We calculate the formation energy, density and volume per atom of 8 crystals of three elements. We use vdW-DF-C09 and run the calculations in SIESTA 5.4.2. The table below shows the results. Mean atomic mass is a property of the formula. It is not an output of the calculations.

| crystal | formation energy (eV/atom) | density (g/cm³) | volume per atom (Å³) | mean atomic mass (u) |
|---|---|---|---|---|
| Mg3VO4 (Pm-3m) | −2.6762 | 4.076 | 9.57 | 23.5 |
| ZnCdO2 (P3m1) | −1.3227 | 6.206 | 14.03 | 52.4 |
| TaCo2Sn (Heusler) | −0.1411 | 12.183 | 14.23 | 104.4 |
| Ge3Sn3N8 (Pm) | −0.0113 | 5.583 | 14.58 | 49.0 |
| NbMoS4 (C2/m) | −1.2662 | 4.859 | 18.06 | 52.8 |
| GaBSb2 (R3m) | 0.2858 | 5.719 | 23.52 | 81.0 |
| Ge4Pb7C3 (R3m) | 0.9484 | 7.945 | 26.53 | 126.9 |
| Li2GeTe3 (Imm2) | −0.4544 | 4.274 | 30.39 | 78.2 |

At the top of the formation energy scale stands Ge4Pb7C3, with 0.9484 eV/atom. At the bottom stands Mg3VO4, with −2.6762 eV/atom. The formation energy and the mean atomic mass tend to rise together. A higher formation energy usually goes with a higher mean atomic mass.

An exception is Ge3Sn3N8 against NbMoS4. Its formation energy is higher (−0.0113 eV/atom against −1.2662 eV/atom), yet its mean atomic mass is lower (49.0 u against 52.8 u). The 3 crystals that contain germanium have a mean formation energy of 0.1609 eV/atom. The others have a mean of −1.0241 eV/atom.